# Mean nearest-neighbour distance, work function, density of states near the Fermi level and surface energy computed for a set of films with (010) faces that contain copper

The values of mean nearest-neighbour distance, work function, density of states near the Fermi level and surface energy shown here for 8 films with (010) faces that contain copper were obtained from calculations with r2SCAN, run in the unnamed plane-wave code.

```
crystal         crystal structure    film  mean nearest-neighbour distance (Å)  work function (eV)  DOS within 0.2 eV of the Fermi level (states/eV per atom)  surface energy (J/m²)
AlCu(010)                    C2/m   8.0 Å                                 2.47               4.745                                                       0.33                    1.4
NiCu2(010)                   Immm   7.0 Å                                 2.45               4.735                                                       0.79                    2.1
Al5Ni2Cu3(010)                 Cm   4.0 Å                                 2.41               4.619                                                       0.47                    1.6
Cu4Pd(010)                   I4/m   7.3 Å                                 2.51               4.572                                                       0.31                    1.7
Cu2SnTe3(010)                Imm2  19.3 Å                                 2.59               4.557                                                       0.08                    0.3
Cu3AuSn4(010)                C2/m  10.7 Å                                 2.59               4.413                                                       0.32                    0.8
Al3Cu(010)                   C2/m   7.0 Å                                 2.61               4.266                                                       0.36                    1.1
Nb2Cu3O8(010)                 P-1   9.6 Å                                 1.86               3.440                                                       0.35                    2.4
```

There is a general tendency for a larger mean nearest-neighbour distance to go with a lower surface energy. A departure from this pattern is seen for Al3Cu(010) and Cu2SnTe3(010). Their mean nearest-neighbour distances are 2.61 Å and 2.59 Å, so Al3Cu(010) has the larger mean nearest-neighbour distance, but the surface energies are 1.1 J/m² and 0.3 J/m², so the surface energy of Al3Cu(010) is higher.